# Crystals of space group P2/m that contain sulfur and their mean nearest-neighbour distance, formation energy, density and lattice parameter b

The following table holds calculated mean nearest-neighbour distance, formation energy, density and lattice parameter b for 8 crystals of space group P2/m that contain sulfur. CP2K 2026.2 was used with LDA for all of them. Measured volumes are usually slightly larger than those from LDA. This makes the calculated densities slightly too high.

| crystal | mean nearest-neighbour distance (Å) | formation energy (eV/atom) | density (g/cm³) | b (Å) |
|---|---|---|---|---|
| Al2Si2TeS | 2.37 | −0.4532 | 3.18 | 3.8219 |
| Zr2TiSnS8 | 2.48 | −1.3498 | 4.15 | 3.5337 |
| ZrSnS4 | 2.53 | −1.0570 | 4.41 | 3.6018 |
| VSnS4 | 2.38 | −0.6991 | 4.42 | 3.4076 |
| Ge3SeS2 | 2.67 | −0.2911 | 5.16 | 3.7971 |
| In4Se3S3 | 2.60 | −0.5736 | 5.63 | 3.8495 |
| Sb2TeSeS | 2.80 | −0.1681 | 6.07 | 4.0565 |
| Cd3SeS2 | 2.70 | −0.5376 | 6.55 | 3.8534 |

- Sb2TeSeS has the largest lattice parameter b, with 4.0565 Å. VSnS4 has the smallest, with 3.4076 Å.
- The lattice parameter b and the formation energy tend to rise together. There may be exceptions.
- Compare In4Se3S3 with Ge3SeS2. In4Se3S3 has a lattice parameter b of 3.8495 Å, Ge3SeS2 one of 3.7971 Å. Still, In4Se3S3 has a lower formation energy, with −0.5736 eV/atom against −0.2911 eV/atom.
- 3 crystals in the table contain tin. Their mean lattice parameter b is 3.5144 Å. The mean for the others is 3.8757 Å.